**Calculated gap between filled and empty levels and defect formation energy of point defects in crystals that contain molybdenum**

Here you'll find 10 point defects in crystals that contain molybdenum. For each, the gap between filled and empty levels and defect formation energy were calculated with PBE in VASP 6.6.1.

\begin{tabular}{lrrrr}
\hline
crystal & crystal structure & defect & gap between filled and empty levels (eV) & defect formation energy (eV) \\
\hline
MoPBr & – & P-on-Br antisite, sheet, cell of 36 atoms & 0.054 & -0.1 \\
WMoO6 & P4mm & Mo-on-W antisite, cell of 32 atoms & 0.093 & 0.8 \\
W2MoSi6 & C222 & Mo vacancy, cell of 35 atoms & 0.000 & 2.6 \\
MoTeSe & – & Te-on-Se antisite, sheet, cell of 36 atoms & 1.272 & 0.5 \\
WMoS4 & – & S-on-W antisite, sheet, cell of 36 atoms & 0.468 & 6.0 \\
Mo3Se2S4 & – & S-on-Se antisite, sheet, cell of 36 atoms & 1.582 & -0.3 \\
CdMoSnO6 & P312 & Li interstitial, cell of 28 atoms & 0.000 & -2.5 \\
KAlMo2O8 & P-3m1 & Mo interstitial, cell of 37 atoms & 0.465 & 4.6 \\
W3MoO12 & P4 & W vacancy (site 2 of 3), cell of 31 atoms & 0.000 & 17.8 \\
MoTe2 & – & Te vacancy, sheet, cell of 35 atoms & 0.828 & 2.4 \\
\hline
\end{tabular}

In this table, the gap between filled and empty levels and the defect formation energy don't seem to be related in any clear way. The mean defect formation energy is 6.8 eV across the 4 crystals that contain tungsten, compared with 0.8 eV across the others.

The defects are neutral, and their energies are for atoms exchanged with the pure elements.